# The density, mean nearest-neighbour distance and formation energy of crystals that contain lanthanum, as calculated

For 18 crystals that contain lanthanum, I calculated the density, mean nearest-neighbour distance and formation energy with SevenNet-l3i5 in SevenNet 0.13.0, and the results are in the table below. As for the mean atomic mass, that is taken from the formula rather than calculated.

| crystal | structure | density (g/cm³) | mean nearest-neighbour distance (Å) | mean atomic mass (u) | formation energy (eV/atom) |
|---|---|---|---|---|---|
| LaIn2BO6 | R32 | 6.0 | 1.8479 | 47.5 | -1.93 |
| LaYAl2O6 | I-42m | 5.8 | 2.0152 | 37.8 | -3.28 |
| LaTiTaO6 | P312 | 6.2 | 2.0363 | 51.5 | -3.20 |
| LaTi2BiO6 | Cm | 7.0 | 2.0474 | 54.0 | -2.63 |
| LaTiAgO4 | I4mm | 6.4 | 2.0699 | 51.2 | -2.54 |
| NaLaTiSnO6 | P4mm | 5.5 | 2.1212 | 42.4 | -2.56 |
| La2YAlO6 | P4/mmm | 5.9 | 2.1240 | 49.0 | -3.06 |
| LaYSc2O6 | I-42m | 5.3 | 2.1415 | 41.4 | -3.42 |
| LiLaZrHfO6 | I-4 | 6.3 | 2.1690 | 51.2 | -3.16 |
| NaLaZr2O6 | I-42m | 5.2 | 2.2051 | 44.0 | -3.11 |
| La5ScO9 | P3m1 | 6.2 | 2.3555 | 58.9 | -3.38 |
| La2SO2 | P-3m1 | 5.7 | 2.5539 | 68.4 | -3.20 |
| La2ScS3 | Immm | 5.1 | 2.7521 | 69.8 | -2.03 |
| LaPt5 | P6/mmm | 16.1 | 2.7934 | 185.7 | -0.78 |
| La6ZnPbC2 | P4/mmm | 6.5 | 2.8312 | 113.0 | -0.32 |
| LaAlAu | P6_3/mmc | 8.1 | 2.8825 | 121.0 | -0.73 |
| LaCrSb3 | Pbcm | 7.1 | 2.9120 | 111.2 | -0.53 |
| LaCeTa2Te2 | P4mm | 8.4 | 3.0400 | 149.4 | -0.41 |

Broadly speaking, a crystal with a larger mean nearest-neighbour distance also has a higher mean atomic mass, but the pattern is not strict. NaLaZr2O6 and LaTi2BiO6 go the other way. The mean nearest-neighbour distance is 2.2051 Å for NaLaZr2O6 and 2.0474 Å for LaTi2BiO6, so larger for NaLaZr2O6, but the mean atomic mass of NaLaZr2O6 is lower, 44.0 u against 54.0 u.

The largest mean nearest-neighbour distance belongs to LaCeTa2Te2 (3.0400 Å), while LaIn2BO6 has the smallest (1.8479 Å). Although LaPt5 and La6ZnPbC2 are nearly matched in mean nearest-neighbour distance (2.7934 Å and 2.8312 Å), their mean atomic mass is quite different, 185.7 u for LaPt5 and 113.0 u for La6ZnPbC2.